Calculated change in volume per atom and distance to the site's neighbours of point defects in crystals that contain gallium

We start with 10 point defects in crystals that contain gallium. Their change in volume per atom and distance to the site's neighbours were calculated with LDA in Quantum ESPRESSO, and the table shows the results.

```
crystal     crystal structure                                              defect  change in volume (%)  mean distance to neighbours (Å)
GaN                    Cmc2_1  12.5% C, +1.2% biaxial strain in the (11-20) plane                   0.3                             1.95
Al5GaN6                  P31m                                              20% Zn                   2.0                             1.98
Al2GaN3                  P3m1                                            8.33% Sc                   1.7                             2.04
Al3Ga3P4N2                 Cm                                            16.7% Cd                   1.0                             2.18
GaInN2                   P3m1                           P-doped, cell of 36 atoms                   3.3                             2.33
Ga3InTe4                 P3m1                                               25% P                  -8.6                             2.37
Al2GaInP4                  Pm                                              25% Ge                   2.9                             2.46
GaIn2P3                  P3m1                                            16.7% Si                   1.2                             2.48
Ga4Te3Se                 P3m1                                              25% Cd                  -0.2                             2.71
Li2GaAu                 F-43m                                              25% Pb                   5.9                             2.81
```

The change in volume per atom and the distance to the site's neighbours seem to vary independently in this set of crystals, with no clear pattern linking them. At one end of the range is Li2GaAu with 25% Pb, whose distance to the site's neighbours is largest in the table at 2.81 Å, and at the other end is GaN with 12.5% C, whose distance to the site's neighbours is smallest, at 1.95 Å. Taking the mean distance to the site's neighbours of the 5 crystals that contain nitrogen gives 2.10 Å, and the same mean for all the others gives 2.57 Å.